Calculated values of maximum atomic spin moment, degree of spin polarisation near the Fermi level and Fermi velocity are tabulated for 9 crystals of space group Pmmm. The method is BLYP and the program VASP. All structures were first relaxed using PBEsol.

| crystal | max. spin moment of an atom (μB) | degree of spin polarisation (%) | mean Fermi velocity (×10⁵ m/s) |
|---|---|---|---|
| FeCoPtRh | 2.80 | 1.92 | 2.96 |
| FeCoPdIr | 2.69 | 7.52 | 3.17 |
| MnFeCoPd | 2.18 | 16.73 | 2.55 |
| FeCoNiPt | 2.81 | 34.63 | 3.83 |
| MnFeCoPt | 2.00 | 42.00 | 2.60 |
| Mn2PdPt | 3.76 | 45.16 | 4.56 |
| FeCoNiPd | 2.82 | 56.42 | 3.75 |
| FeCoCuPd | 2.86 | 62.30 | 3.06 |
| FeCoAuPd | 2.95 | 69.75 | 3.14 |

There is a general tendency for the Fermi velocity to increase with the maximum atomic spin moment. The tendency does not hold for FeCoAuPd and FeCoNiPt. Although FeCoAuPd has the larger maximum atomic spin moment of the two (2.95 μB, 2.81 μB), its Fermi velocity of 3.14 ×10⁵ m/s is lower than the 3.83 ×10⁵ m/s of FeCoNiPt. The maximum atomic spin moment hardly differs between FeCoPtRh and FeCoNiPt (2.80 μB, 2.81 μB), while the Fermi velocity does: 2.96 ×10⁵ m/s against 3.83 ×10⁵ m/s. Of all the entries, Mn2PdPt has the highest Fermi velocity, at 4.56 ×10⁵ m/s. The lowest is that of MnFeCoPd, at 2.55 ×10⁵ m/s.